## Computed gap between filled and empty levels and maximum atomic spin moment in point defects in crystals that contain tellurium

For 6 point defects in crystals that contain tellurium I calculated the gap between filled and empty levels and maximum atomic spin moment with PBEsol, using Quantum ESPRESSO, and the following table sets out the results.

\begin{tabular}{lrrrr}
\hline
crystal & crystal structure & defect & gap between filled and empty levels (eV) & max. spin moment of an atom (μB) \\
\hline
Sr2NiTeO6 & I4/m & Ba-doped, cell of 30 atoms & 0.100 & 1.532 \\
Ni3TeO6 & R3 & O interstitial, cell of 41 atoms & 0.017 & 1.431 \\
Cd3TeO6 & P2\_1/c & 8.33\% N & 0.306 & 0.581 \\
Zn2TeS & R3m & In-doped, cell of 28 atoms & 0.000 & 0.172 \\
Li2ZrTeO6 & R3 & Zr-on-Te antisite, cell of 40 atoms & 0.000 & 0.302 \\
Zn6Te3SeS2 & P3m1 & Zn vacancy (site 3 of 6), cell of 35 atoms & 0.000 & 0.004 \\
\hline
\end{tabular}

On the whole, crystals with a larger maximum atomic spin moment also have a larger gap between filled and empty levels, though the rule is not strict. I would point to Ba-doped Sr2NiTeO6 and Cd3TeO6 with 8.33% N as a case that goes against this. Although Ba-doped Sr2NiTeO6 has the larger maximum atomic spin moment (1.532 μB, compared with 0.581 μB), its gap between filled and empty levels (0.100 eV) is smaller than that of Cd3TeO6 with 8.33% N (0.306 eV).